## Electronic permittivity and density across crystals that contain oxygen

We ran r2SCAN+D3(BJ) in the unnamed code on 12 crystals that contain oxygen. What came out is the electronic permittivity and density you see in the table.

| crystal | structure | electronic relative permittivity | density (g/cm³) |
|---|---|---|---|
| MgO | rock salt | 2.99 | 3.655 |
| ZrO2 | P4_2/nmc | 5.08 | 6.095 |
| Sr2SiO4 | I4/mmm | 3.54 | 5.348 |
| Ta2O5 | Pmmn | 4.72 | 7.624 |
| HfSiO4 | I4_1/amd | 3.71 | 6.993 |
| CaCdC2O6 | R-3 | 2.88 | 3.852 |
| CaMgC2O6 | R-3 | 2.67 | 2.908 |
| GeO2 | rutile | 3.98 | 6.268 |
| La2O3 | P-3m1 | 4.47 | 6.655 |
| Ca2SiO4 | I4/mmm | 3.50 | 3.910 |
| InGaZnO4 | R3m | 4.06 | 6.446 |
| SnO2 | P4_2/nmc | 4.71 | 7.394 |

Now compare the density with the electronic permittivity. A higher density mostly comes with a higher electronic permittivity. Here's an exception. The density of HfSiO4, 6.993 g/cm³, is higher than the 6.095 g/cm³ of ZrO2. Even so, the electronic permittivity of HfSiO4 is lower: 3.71, where ZrO2 has 5.08. Which crystal has the highest electronic permittivity? That's ZrO2, at 5.08. The lowest belongs to CaMgC2O6, at 2.67. Mean electronic permittivity: 3.02 for the 3 crystals that contain calcium, 4.14 for the others.